# Calculated volume per atom and density of states near the Fermi level of crystals of space group P3m1

For each of 14 crystals of space group P3m1, the table records the volume per atom and density of states near the Fermi level as calculated with LDA in CP2K.

```
crystal     volume per atom (Å³)  DOS within 0.2 eV of the Fermi level (states/eV per atom)
CoNiPI                     18.61                                                      0.744
MnMoH                       9.07                                                      0.712
AlSn                       21.46                                                      0.473
ZrPbAsN                    21.22                                                      0.430
InCuAgSn                   20.26                                                      0.369
Ti3Se4S2                   19.18                                                      0.295
ZrTeSe                     26.27                                                      0.245
GeSn4C3                    17.72                                                      0.159
SiSnSbN                    24.08                                                      0.120
Si5Ge2Sn                   21.51                                                      0.108
SiGe3Sn4                   26.91                                                      0.093
Ga2InSb2P                  26.91                                                      0.089
Ga2InSb2As                 27.90                                                      0.077
Ge2Sn                      25.47                                                      0.040
```

No crystal in the table exceeds the density of states near the Fermi level of CoNiPI, which is 0.744 states/eV per atom, and none falls below that of Ge2Sn, which is 0.040 states/eV per atom. The density of states near the Fermi level and the volume per atom broadly move in opposite directions: where the former is higher, the latter is usually smaller. Compared with GeSn4C3, AlSn has the higher density of states near the Fermi level (0.473 states/eV per atom against 0.159 states/eV per atom) and yet the larger volume per atom (21.46 Å³ against 17.72 Å³). A mean density of states near the Fermi level of 0.100 states/eV per atom is found for the 4 crystals that contain germanium, and one of 0.355 states/eV per atom for the remainder.